Here I collect 14 crystals of space group P-43m and give their volume per atom and band gap, each calculated with LDA using Quantum ESPRESSO.

| crystal | volume per atom (Å³) | band gap (eV) |
|---|---|---|
| GaIn3Bi4 | 35.09 | 0.00 |
| Hg4Te3Se | 32.16 | 0.00 |
| Al4Sb3As | 26.84 | 0.75 |
| GaIn3As4 | 25.90 | 0.00 |
| Sr4Cl7F | 24.93 | 4.78 |
| ZrHf3Ni4Sn4 | 17.97 | 0.43 |
| Al4P3N | 16.92 | 0.43 |
| Li4Zn4AsP3 | 15.01 | 0.81 |
| ScGa3N4 | 11.76 | 2.55 |
| ScAl3N4 | 11.05 | 3.20 |
| Si3GeC4 | 10.47 | 1.58 |
| Si3C5 | 8.94 | 1.30 |
| NaLi7O4 | 8.40 | 4.92 |
| ScB3N4 | 7.56 | 2.78 |

- A larger volume per atom usually goes with a smaller band gap here.
- Sr4Cl7F and Si3C5 go against this: with 24.93 Å³ against 8.94 Å³, Sr4Cl7F has the larger volume per atom, while its band gap (4.78 eV) is larger than that of Si3C5 (1.30 eV).
- The largest volume per atom in the table belongs to GaIn3Bi4, at 35.09 Å³, and the smallest to ScB3N4, at 7.56 Å³.